## Computed values of lattice parameter a, formation energy and band gap in crystals of space group P-42m

This table covers 14 crystals of space group P-42m. For each crystal it gives lattice parameter a, formation energy and band gap. The values come from LDA calculations run in GPAW 26.7.0.

| crystal | a (Å) | formation energy (eV/atom) | band gap (eV) |
|---|---|---|---|
| Y2ScAlN4 | 4.9295 | -1.6347 | 0.883 |
| Ca4SiI2Br2 | 6.9020 | -1.3125 | 0.270 |
| ScAlGa2N4 | 4.5671 | -1.1855 | 2.681 |
| AlGaIn2N4 | 4.6581 | -0.6390 | 0.950 |
| Ag2HgI4 | 6.2207 | -0.5185 | 0.908 |
| Cu2HgI4 | 5.9239 | -0.5020 | 0.375 |
| AlGa2InAs4 | 5.7221 | -0.3144 | 0.478 |
| AlGa2BP4 | 5.2236 | -0.3142 | 1.031 |
| AlGaIn2As4 | 5.8140 | -0.2867 | 0.296 |
| In4SbAs2P | 6.0811 | -0.1605 | 0.000 |
| AlGaIn2Sb4 | 6.2460 | -0.1098 | 0.145 |
| Si14GeSn | 5.4835 | 0.0365 | 0.196 |
| Si14SnPb | 5.5499 | 0.1143 | 0.000 |
| Si6SnPb | 5.6782 | 0.1937 | 0.000 |

Consider the 3 crystals that contain nitrogen. Their band gap averages 1.505 eV. The remaining crystals average 0.336 eV. As a rule, the band gap is smaller in crystals whose formation energy is higher. AlGa2BP4 and Ca4SiI2Br2 are an example of an exception. Although the formation energy of AlGa2BP4 is higher, at -0.3142 eV/atom against -1.3125 eV/atom, its band gap is larger, at 1.031 eV against 0.270 eV.